# Calculated Young's modulus, density, transverse speed of sound and maximum zone-centre phonon frequency without LO shift, crystals that contain niobium

We calculate Young's modulus, density, transverse speed of sound and maximum zone-centre phonon frequency without LO shift for 14 crystals that contain niobium with CHGNet 0.3.0, running the chgnet package, and list the results below.

```json
[
  {"crystal": "Hf2TiNbO8", "structure": "P-42m", "Young's modulus (GPa)": 136.94, "density (g/cm³)": 7.93, "transverse speed of sound (km/s)": 2.49, "max. phonon at Γ, no LO shift (cm⁻¹)": 694},
  {"crystal": "Ba2NbFeO6", "structure": "Amm2", "Young's modulus (GPa)": 143.48, "density (g/cm³)": 6.13, "transverse speed of sound (km/s)": 3.00, "max. phonon at Γ, no LO shift (cm⁻¹)": 648},
  {"crystal": "Ti2NbVO8", "structure": "C2/m", "Young's modulus (GPa)": 166.94, "density (g/cm³)": 4.56, "transverse speed of sound (km/s)": 3.68, "max. phonon at Γ, no LO shift (cm⁻¹)": 740},
  {"crystal": "NbB2", "structure": "P6/mmm", "Young's modulus (GPa)": 143.11, "density (g/cm³)": 6.73, "transverse speed of sound (km/s)": 2.74, "max. phonon at Γ, no LO shift (cm⁻¹)": 497},
  {"crystal": "Sr3HfNb2O9", "structure": "P4/mmm", "Young's modulus (GPa)": 141.69, "density (g/cm³)": 6.14, "transverse speed of sound (km/s)": 2.93, "max. phonon at Γ, no LO shift (cm⁻¹)": 685},
  {"crystal": "Sr2NbSnO6", "structure": "P4/mmm", "Young's modulus (GPa)": 154.73, "density (g/cm³)": 5.81, "transverse speed of sound (km/s)": 3.16, "max. phonon at Γ, no LO shift (cm⁻¹)": 672},
  {"crystal": "Hf2TiNbO8", "structure": "P2", "Young's modulus (GPa)": 68.64, "density (g/cm³)": 6.43, "transverse speed of sound (km/s)": 1.94, "max. phonon at Γ, no LO shift (cm⁻¹)": 665},
  {"crystal": "Li2TaNbO6", "structure": "R-3", "Young's modulus (GPa)": 191.97, "density (g/cm³)": 5.75, "transverse speed of sound (km/s)": 3.66, "max. phonon at Γ, no LO shift (cm⁻¹)": 859},
  {"crystal": "Ba2NbFeO6", "structure": "P4/mmm", "Young's modulus (GPa)": 161.15, "density (g/cm³)": 6.15, "transverse speed of sound (km/s)": 3.18, "max. phonon at Γ, no LO shift (cm⁻¹)": 644},
  {"crystal": "Ti2NbVO8", "structure": "Immm", "Young's modulus (GPa)": 161.17, "density (g/cm³)": 4.57, "transverse speed of sound (km/s)": 3.61, "max. phonon at Γ, no LO shift (cm⁻¹)": 741},
  {"crystal": "NbVIn2O8", "structure": "P2", "Young's modulus (GPa)": 79.58, "density (g/cm³)": 5.74, "transverse speed of sound (km/s)": 2.23, "max. phonon at Γ, no LO shift (cm⁻¹)": 694},
  {"crystal": "HfTi2NbO8", "structure": "Cmmm", "Young's modulus (GPa)": 173.58, "density (g/cm³)": 5.89, "transverse speed of sound (km/s)": 3.31, "max. phonon at Γ, no LO shift (cm⁻¹)": 644},
  {"crystal": "ZrTi2NbO8", "structure": "C2/m", "Young's modulus (GPa)": 157.75, "density (g/cm³)": 4.79, "transverse speed of sound (km/s)": 3.50, "max. phonon at Γ, no LO shift (cm⁻¹)": 592},
  {"crystal": "NbRu3", "structure": "Cu3Au type", "Young's modulus (GPa)": 50.72, "density (g/cm³)": 10.96, "transverse speed of sound (km/s)": 1.26, "max. phonon at Γ, no LO shift (cm⁻¹)": 108}
]
```

We see a general tendency for a higher transverse speed of sound to go with a higher Young's modulus. Ti2NbVO8 (Immm) and HfTi2NbO8 do not fit the tendency. With the higher transverse speed of sound (3.61 km/s against 3.31 km/s), Ti2NbVO8 (Immm) still has the lower Young's modulus (161.17 GPa against 173.58 GPa). Li2TaNbO6 has the highest Young's modulus in the table, at 191.97 GPa, and NbRu3 the lowest, at 50.72 GPa.

These results do not settle whether all the crystals can be made. A few of them exist only on paper.